### Survey of lattice parameter a and formation energy across crystals of space group R3m that contain phosphorus

The 7 crystals of space group R3m that contain phosphorus considered here were each calculated with vdW-DF-C09, using SIESTA, and their lattice parameter a and formation energy are collected in the table.

| crystal | a (Å) | formation energy (eV/atom) |
|---|---|---|
| In5As2P3 | 4.2476 | -0.1661 |
| Ga2In2AsP3 | 4.0804 | -0.2416 |
| Al8SbAs2P5 | 3.9864 | -0.4856 |
| Ga8SbAs2P5 | 3.9798 | -0.2955 |
| Al5As2P3 | 3.9530 | -0.5394 |
| Ga5As2P3 | 3.9448 | -0.3453 |
| Al2PN | 3.4762 | -0.7992 |

Crystals with a higher formation energy tend to have a larger lattice parameter a as well, although the trend is not without exceptions. An exception is Ga8SbAs2P5. Its formation energy (-0.2955 eV/atom) is higher than that of Al8SbAs2P5 (-0.4856 eV/atom), yet its lattice parameter a, 3.9798 Å, is smaller than the 3.9864 Å of Al8SbAs2P5. In5As2P3 shows the highest formation energy in the set, -0.1661 eV/atom, while the lowest formation energy, -0.7992 eV/atom, is found for Al2PN. Taking separately the 3 crystals that contain aluminium, one finds a mean formation energy of -0.6081 eV/atom for them and of -0.2621 eV/atom for the rest. Along the series Al5As2P3 -0.5394 eV/atom, Ga5As2P3 -0.3453 eV/atom, In5As2P3 -0.1661 eV/atom, in which one element moves down a group of the periodic table, the formation energy rises at each step.